### Table of maximum shift of a host atom, defect formation energy and outward shift of the neighbours for scandium vacancies in crystals that contain nitrogen

The following table collects the calculated maximum shift of a host atom, defect formation energy and outward shift of the neighbours of 11 scandium vacancies in crystals that contain nitrogen. The calculations were carried out in VASP at the r2SCAN level.

| crystal | crystal structure | defect | max. shift of a host atom (Å) | defect formation energy (eV) | mean outward shift of neighbours (Å) |
|---|---|---|---|---|---|
| YSc4Al2N7 | Cm | Sc vacancy (site 4 of 4), cell of 41 atoms | 0.744 | 9.587 | 0.2 |
| ScN | zinc blende | Sc vacancy, cell of 31 atoms | 0.326 | 6.136 | 0.3 |
| YSc2AlN4 | C2/m | Sc vacancy, cell of 31 atoms | 0.278 | 9.165 | 0.2 |
| Sc3AlIn2N6 | P4mm | Sc vacancy (site 2 of 3), cell of 47 atoms | 0.234 | 8.899 | 0.1 |
| ScAlN2 | Cm | Sc vacancy (site 3 of 3), cell of 35 atoms | 0.200 | 9.091 | 0.1 |
| Sc2AlIn3N6 | Pm | Sc vacancy (site 1 of 2), cell of 23 atoms | 0.175 | 8.929 | 0.2 |
| Sc4InN5 | R-3m | Sc vacancy (site 2 of 2), cell of 29 atoms | 0.172 | 9.902 | 0.2 |
| ScInN2 | C2/m | Sc vacancy (site 2 of 2), cell of 23 atoms | 0.165 | 9.846 | 0.2 |
| YSc2N3 | C2/m | Sc vacancy (site 1 of 2), cell of 23 atoms | 0.164 | 10.093 | 0.1 |
| Sc5GaN6 | P-6m2 | Sc vacancy (site 3 of 3), cell of 35 atoms | 0.151 | 10.509 | 0.1 |
| Sc3AlN4 | C2/m | Sc vacancy (site 2 of 3), cell of 47 atoms | 0.143 | 9.745 | 0.1 |

Of all crystals listed, the Sc vacancy in Sc5GaN6 has the highest defect formation energy (10.509 eV) and the Sc vacancy in ScN the lowest (6.136 eV). Crystals with a larger maximum shift of a host atom tend to have a lower defect formation energy.

Of the Sc vacancy in YSc4Al2N7 and the Sc vacancy in Sc3AlIn2N6, it is the Sc vacancy in YSc4Al2N7 that has the larger maximum shift of a host atom (0.744 Å, against 0.234 Å for the Sc vacancy in Sc3AlIn2N6). Its defect formation energy, however, is higher: 9.587 eV against 8.899 eV. Another case of this kind concerns the Sc vacancy in YSc2AlN4 and the Sc vacancy in Sc2AlIn3N6. Although the maximum shift of a host atom of the Sc vacancy in YSc2AlN4 (0.278 Å) is larger than that of the Sc vacancy in Sc2AlIn3N6 (0.175 Å), the defect formation energy of the Sc vacancy in YSc2AlN4, 9.165 eV, is higher than the 8.929 eV found for the Sc vacancy in Sc2AlIn3N6. The defect energies are for neutral defects, with atoms exchanged with the pure elements.